### Films that contain indium: mean nearest-neighbour distance, minimum direct gap and surface energy

For this report, 12 films that contain indium were studied. Their mean nearest-neighbour distance, minimum direct gap and surface energy, as calculated with PBEsol in the unnamed code, are shown in the table.

```
crystal               crystal structure    film  mean nearest-neighbour distance (Å)  minimum direct gap (eV)  surface energy (J/m²)
AlIn4As2P3(11-20)                   R3m   4.2 Å                                 2.46                    1.906                   0.52
AlGa2In2P5(010)                      Cm   7.9 Å                                 2.38                    1.439                   0.78
InP(110)                    zinc blende  10.4 Å                                 2.53                    1.113                   0.70
Ga2InAsP2(010)                     Imm2  12.0 Å                                 2.40                    0.988                   0.84
Al3In3SbAs3P2(10-10)               P31m  18.6 Å                                 2.47                    0.983                   0.59
AlGaInP3(110)                    C222_1  15.9 Å                                 2.37                    0.963                   1.32
AlGaIn2As4(010)                      Cm  10.4 Å                                 2.49                    0.938                   0.62
GaIn2P3(11-20)                     P3m1   6.1 Å                                 2.43                    0.791                   0.74
GaInO3(001)                        C2/m  17.7 Å                                 1.90                    0.634                   1.45
Al2GaIn2As5(11-20)                  R3m   6.2 Å                                 2.50                    0.513                   0.67
In5Sb2AsP2(010)                      Cm   6.5 Å                                 2.61                    0.511                   0.56
Ga3In3Sb2As4(010)                    Cm  12.8 Å                                 2.54                    0.505                   0.56
```

The mean nearest-neighbour distance and the surface energy tend to move in opposite directions, so a larger mean nearest-neighbour distance usually comes with a lower surface energy. InP(110) departs from this tendency: its mean nearest-neighbour distance is larger than that of AlIn4As2P3(11-20) (2.53 Å against 2.46 Å), yet its surface energy is higher (0.70 J/m² against 0.52 J/m²). The surface energy of AlGa2In2P5(010) is 0.78 J/m² and that of AlGaInP3(110) is 1.32 J/m², a clear difference, even though their mean nearest-neighbour distance is nearly the same (2.38 Å and 2.37 Å).